# A table of density of states near the Fermi level and elastic constant C12 for crystals of space group Pm-3

Below are the density of states near the Fermi level and elastic constant C12 of 13 crystals of space group Pm-3. They come from PBEsol calculations in the unnamed plane-wave code.

```
crystal  DOS within 0.2 eV of the Fermi level (states/eV per atom)  C12 (GPa)
Ta6AlNi                                                        1.3     113.18
V6SnSb                                                         1.1     117.88
Ta6RhIr                                                        0.5     125.82
V6SiSn                                                         1.4     142.60
V6AlSn                                                         1.6     142.87
V6GeSn                                                         1.5     146.82
Ta7Ir                                                          0.8     152.04
V6SnPb                                                         1.6     153.79
CuPtMo6                                                        0.8     156.47
AgPtMo6                                                        0.9     157.03
PtRhMo6                                                        1.2     170.33
RhIrW6                                                         1.0     175.59
PtIrMo6                                                        1.2     179.68
```

The elastic constant C12 of Ta7Ir (152.04 GPa) is close to that of V6SnPb (153.79 GPa). The density of states near the Fermi level, however, is 0.8 states/eV per atom for Ta7Ir and 1.6 states/eV per atom for V6SnPb. The density of states near the Fermi level does not follow the elastic constant C12 in any clear way here.